## Computed density of states near the Fermi level, work function and surface energy for films with (11-20) faces that contain nitrogen

For 7 films with (11-20) faces that contain nitrogen, the density of states near the Fermi level, work function and surface energy were calculated in Quantum ESPRESSO with PBEsol, and the table collects the results.

```
crystal          crystal structure    film  DOS within 0.2 eV of the Fermi level (states/eV per atom)  work function (eV)  surface energy (J/m²)
ZrTi2CN2(11-20)               P3m1   7.7 Å                                                       0.38               3.179                   3.03
Ti2CN(11-20)                  R-3m   4.5 Å                                                       0.42               3.902                   3.64
WN(11-20)                 wurtzite   7.2 Å                                                       0.43               4.211                   1.75
TaMoCN(11-20)                P-6m2   5.8 Å                                                       0.53               3.937                   2.84
MoN(11-20)                 WC type  10.0 Å                                                       0.55               4.348                   2.25
HfTiN2(11-20)                P-6m2   8.9 Å                                                       0.56               3.962                   2.24
ZrCrCN(11-20)                 P3m1   7.6 Å                                                       0.58               3.200                   1.51
```

At the top of the range in surface energy stood Ti2CN(11-20) with 3.64 J/m², and at the bottom ZrCrCN(11-20) with 1.51 J/m². A higher density of states near the Fermi level tended to go with a lower surface energy. MoN(11-20) and WN(11-20) went against this. MoN(11-20) had the higher density of states near the Fermi level, 0.55 states/eV per atom against 0.43 states/eV per atom, but its surface energy, 2.25 J/m², was higher than the 1.75 J/m² of WN(11-20).